## Overview of bulk modulus, minimum direct gap and longitudinal speed of sound in crystals of three elements

Below are the bulk modulus, minimum direct gap and longitudinal speed of sound of 9 crystals of three elements. All values come from PBEsol calculations run in SIESTA.

| crystal | bulk modulus (GPa) | minimum direct gap (eV) | longitudinal speed of sound (km/s) |
|---|---|---|---|
| LiYO2 (I4_1/amd) | 103 | 4.4 | 6.411 |
| ScInO3 (R3m) | 163 | 2.1 | 6.693 |
| BiPS4 (I-4) | 40 | 1.2 | 3.602 |
| BaCd2As2 (P-3m1) | 51 | 0.3 | 3.771 |
| Li3NbO4 (I-42m) | 64 | 5.2 | 5.686 |
| In2AsP (P-4m2) | 60 | 0.2 | 4.377 |
| CdCN2 (R-3m) | 97 | 2.5 | 5.036 |
| LiZnP (half-Heusler) | 73 | 1.7 | 6.274 |
| NaO3F (P2_13) | 35 | 2.6 | 4.419 |

The largest and smallest values of bulk modulus are found for ScInO3 (163 GPa) and NaO3F (35 GPa) respectively. Crystals with a higher bulk modulus tend to have a higher longitudinal speed of sound as well, though not without exception. Compare BaCd2As2 and NaO3F: the bulk modulus is 51 GPa for BaCd2As2 and 35 GPa for NaO3F, so BaCd2As2 has the higher bulk modulus. Its longitudinal speed of sound is nevertheless lower, at 3.771 km/s against 4.419 km/s.